Defect formation energy and maximum shift of a host atom of point defects in crystals that contain silicon

Listed below are defect formation energy and maximum shift of a host atom of 12 point defects in crystals that contain silicon. All values were calculated with PBEsol using GPAW.

\begin{tabular}{lrrrr}
\hline
crystal & crystal structure & defect & defect formation energy (eV) & max. shift of a host atom (Å) \\
\hline
SiC & P3m1 & C interstitial, cell of 41 atoms & 7.050 & 0.644 \\
MoSiGe & Pnma & Ge-on-Mo antisite, cell of 24 atoms & 4.494 & 0.197 \\
SiO2 & P3\_221 & H interstitial, cell of 28 atoms & 3.461 & 0.685 \\
Si4Ge & R3m & Ge vacancy (site 1 of 2), cell of 29 atoms & 3.351 & 0.658 \\
SiGe & Imm2 & Si vacancy (site 4 of 5), cell of 29 atoms & 3.072 & 0.322 \\
Ru4SiGe3 & R3 & Ru-on-Si antisite, cell of 32 atoms & 2.829 & 0.275 \\
CoNi3Si8 & Cmmm & Ni vacancy (site 1 of 2), cell of 23 atoms & 2.629 & 0.171 \\
BeCo2Si & Heusler & Be vacancy, cell of 31 atoms & 1.293 & 0.022 \\
Si2Ge5 & C2/m & Ge-on-Si antisite (next to 4 Ge), cell of 28 atoms & 0.025 & 0.043 \\
SiGe3 & P3m1 & Ge-on-Si antisite (site 2 of 2), cell of 32 atoms & -0.096 & 0.041 \\
Si5GeSn2 & Cmm2 & Ge-on-Sn antisite, cell of 32 atoms & -0.251 & 0.131 \\
SiSn3C4 & P-43m & Si-on-Sn antisite, cell of 32 atoms & -1.543 & 0.213 \\
\hline
\end{tabular}

Where the defect formation energy is higher, the maximum shift of a host atom is mostly larger too. The tendency fails for the Be vacancy in BeCo2Si and the Si-on-Sn antisite in SiSn3C4: defect formation energy 1.293 eV against −1.543 eV, maximum shift of a host atom 0.022 Å against 0.213 Å. The crystal with the higher defect formation energy, the Be vacancy in BeCo2Si, has the smaller maximum shift of a host atom. Defect energies are for neutral defects, with atoms exchanged with the pure elements.